Calculated density of states near the Fermi level and density of 10 crystals that contain oxygen (WC, SIESTA 5.4.2). The mean atomic mass column comes from the formula alone.

| crystal | structure | DOS within 0.2 eV of the Fermi level (states/eV per atom) | mean atomic mass (u) | density (g/cm³) |
|---|---|---|---|---|
| TiTaPb2O6 | P4/mmm | 0.29 | 73.9 | 9.63 |
| TiVPb2O6 | P4/mmm | 0.30 | 60.9 | 8.55 |
| TiNbPb2O6 | P4/mmm | 0.24 | 65.1 | 8.48 |
| PtAs2O6 | P-31m | 0.34 | 49.0 | 7.54 |
| SnO2 | fluorite | 0.02 | 50.2 | 7.37 |
| LaAgO3 | cubic perovskite | 0.18 | 59.0 | 7.31 |
| Sr2HfNbO6 | I4/m | 0.24 | 54.3 | 6.82 |
| SrRuO3 | cubic perovskite | 0.58 | 47.3 | 6.51 |
| MoSO | P4/nmm | 0.58 | 48.0 | 5.86 |
| SrCuO2 | Cmcm | 0.17 | 45.8 | 5.37 |

Moving one element down its group does not shift the density of states near the Fermi level in one direction: TiVPb2O6 0.30 states/eV per atom, TiNbPb2O6 0.24 states/eV per atom, TiTaPb2O6 0.29 states/eV per atom. Mean atomic mass and density of states near the Fermi level show no clear relation in this table.